Density of states near the Fermi level and distance to the site's neighbours of point defects in crystals that contain platinum

Listed here are 16 point defects in crystals that contain platinum with their density of states near the Fermi level and distance to the site's neighbours. The values come from calculations with r2SCAN, run in the unnamed plane-wave code.

```json
[
  {"crystal": "Al4NiPt3", "crystal structure": "R3", "defect": "Li-doped, cell of 32 atoms", "DOS within 0.4 eV of the Fermi level (states/eV per atom)": 0.142, "mean distance to neighbours (Å)": 2.67},
  {"crystal": "Pt3W", "crystal structure": "I4/mmm", "defect": "20% Re", "DOS within 0.4 eV of the Fermi level (states/eV per atom)": 0.629, "mean distance to neighbours (Å)": 2.78},
  {"crystal": "AgPt3", "crystal structure": "Cu3Au type", "defect": "Ti-doped, cell of 32 atoms", "DOS within 0.4 eV of the Fermi level (states/eV per atom)": 0.802, "mean distance to neighbours (Å)": 2.76},
  {"crystal": "TiPt8", "crystal structure": "I4/mmm", "defect": "6.25% Au", "DOS within 0.4 eV of the Fermi level (states/eV per atom)": 0.772, "mean distance to neighbours (Å)": 2.82},
  {"crystal": "Pt3IrSi4", "crystal structure": "Pm", "defect": "16.7% Ga", "DOS within 0.4 eV of the Fermi level (states/eV per atom)": 0.230, "mean distance to neighbours (Å)": 2.70},
  {"crystal": "GaPt5P", "crystal structure": "P4/mmm", "defect": "Cd-doped, cell of 28 atoms", "DOS within 0.4 eV of the Fermi level (states/eV per atom)": 0.230, "mean distance to neighbours (Å)": 2.84},
  {"crystal": "Ba2SrPt3Sb3", "crystal structure": "R32", "defect": "Cd-doped, cell of 36 atoms", "DOS within 0.4 eV of the Fermi level (states/eV per atom)": 0.500, "mean distance to neighbours (Å)": 2.72},
  {"crystal": "PtSi", "crystal structure": "Pnma", "defect": "Bi-doped, cell of 32 atoms", "DOS within 0.4 eV of the Fermi level (states/eV per atom)": 0.303, "mean distance to neighbours (Å)": 2.95},
  {"crystal": "Pt3Sn", "crystal structure": "Cmmm", "defect": "Bi-doped, −1.5% biaxial strain in the (110) plane, cell of 32 atoms", "DOS within 0.4 eV of the Fermi level (states/eV per atom)": 0.338, "mean distance to neighbours (Å)": 2.89},
  {"crystal": "NiPt3", "crystal structure": "Cu3Au type", "defect": "Mn-doped, cell of 32 atoms", "DOS within 0.4 eV of the Fermi level (states/eV per atom)": 1.112, "mean distance to neighbours (Å)": 2.74},
  {"crystal": "Al2Pt", "crystal structure": "antifluorite", "defect": "12.5% Zn", "DOS within 0.4 eV of the Fermi level (states/eV per atom)": 0.354, "mean distance to neighbours (Å)": 2.59},
  {"crystal": "NaPt3B", "crystal structure": "P6/mmm", "defect": "Pd-doped, cell of 30 atoms", "DOS within 0.4 eV of the Fermi level (states/eV per atom)": 0.271, "mean distance to neighbours (Å)": 2.18},
  {"crystal": "Zn3Al2Pt3", "crystal structure": "Pm", "defect": "Sn-doped, cell of 32 atoms", "DOS within 0.4 eV of the Fermi level (states/eV per atom)": 0.280, "mean distance to neighbours (Å)": 2.85},
  {"crystal": "In2Pt", "crystal structure": "antifluorite", "defect": "Sn-doped, cell of 24 atoms", "DOS within 0.4 eV of the Fermi level (states/eV per atom)": 0.353, "mean distance to neighbours (Å)": 2.98},
  {"crystal": "NiPt3Si4", "crystal structure": "P2_1/m", "defect": "12.5% Cu", "DOS within 0.4 eV of the Fermi level (states/eV per atom)": 0.252, "mean distance to neighbours (Å)": 2.56},
  {"crystal": "PtMo3", "crystal structure": "Pm-3n", "defect": "Pd-doped, cell of 32 atoms", "DOS within 0.4 eV of the Fermi level (states/eV per atom)": 0.972, "mean distance to neighbours (Å)": 2.78}
]
```

The distance to the site's neighbours ranges from 2.18 Å for Pd-doped NaPt3B to 2.98 Å for Sn-doped In2Pt. In this set, the density of states near the Fermi level does not follow the distance to the site's neighbours in any recognizable way. Similar distance to the site's neighbours does not imply similar density of states near the Fermi level: TiPt8 with 6.25% Au (2.82 Å, 0.772 states/eV per atom) and Cd-doped GaPt5P (2.84 Å, 0.230 states/eV per atom) show this.